Using VASP at the PBEsol level, we calculated the outward shift of the neighbours and defect formation energy of 13 point defects in crystals that contain aluminium. The values are listed below.

| crystal | crystal structure | defect | mean outward shift of neighbours (Å) | defect formation energy (eV) |
|---|---|---|---|---|
| AlPt | P2_13 | Al vacancy, cell of 31 atoms | 0.003 | 1.160 |
| Sc2AlN3 | P-3m1 | Sc-on-Al antisite, cell of 24 atoms | 0.063 | -1.149 |
| Al2Ga2PN3 | P3m1 | Ga-on-Al antisite (next to 1 N), cell of 32 atoms | 0.017 | 0.687 |
| AlRe2 | I4/mmm | Al vacancy, cell of 26 atoms | -0.013 | 3.268 |
| Nb6AlGa | Pm-3 | Al vacancy, cell of 31 atoms | 0.001 | 4.026 |
| Al2AsP | R3m | Al vacancy (next to 1 As and 3 P), cell of 27 atoms | -0.117 | 4.928 |
| AlRu | R-3m | Ru-on-Al antisite, +1% biaxial strain in the (111) plane, cell of 32 atoms | -0.006 | 1.097 |
| Sc2AlInN4 | P3m1 | Sc-on-Al antisite, cell of 32 atoms | 0.107 | -1.330 |
| Al4Co3Ru | P4/mmm | Co-on-Al antisite (8-fold site), cell of 32 atoms | -0.019 | 2.043 |
| AlIn2Sb2P | P3m1 | In-on-Al antisite, cell of 24 atoms | 0.129 | -0.026 |
| AlPt3 | P4/mbm | Al vacancy, cell of 31 atoms | -0.032 | 1.076 |
| AlCuO2 | R-3m | Al-on-Cu antisite, +0.8% biaxial strain in the (0001) plane, cell of 28 atoms | 0.040 | -0.381 |
| Ti2TaAl5 | P4/mmm | Ta vacancy, cell of 31 atoms | -0.035 | 1.662 |

The outward shift of the neighbours ranges from -0.117 Å for the Al vacancy in Al2AsP to 0.129 Å for the In-on-Al antisite in AlIn2Sb2P. If the crystals are compared in pairs, the one with the larger outward shift of the neighbours usually has the lower defect formation energy. The trend does not hold everywhere. Compare the Al vacancy in Nb6AlGa and the Al vacancy in AlPt3, with an outward shift of the neighbours of 0.001 Å and -0.032 Å respectively. Although the Al vacancy in Nb6AlGa has the larger outward shift of the neighbours, its defect formation energy of 4.026 eV is higher than the 1.076 eV found for the Al vacancy in AlPt3. The Al vacancy in AlRe2 and the Ta vacancy in Ti2TaAl5 also go against the trend. The outward shift of the neighbours of the Al vacancy in AlRe2 is larger than that of the Ta vacancy in Ti2TaAl5 (-0.013 Å and -0.035 Å respectively), but the defect formation energy of the Al vacancy in AlRe2, at 3.268 eV, is higher than the 1.662 eV found for the Ta vacancy in Ti2TaAl5. Of the crystals in the table, 3 contain nitrogen. Their mean outward shift of the neighbours is 0.062 Å, whereas that of the rest is -0.005 Å.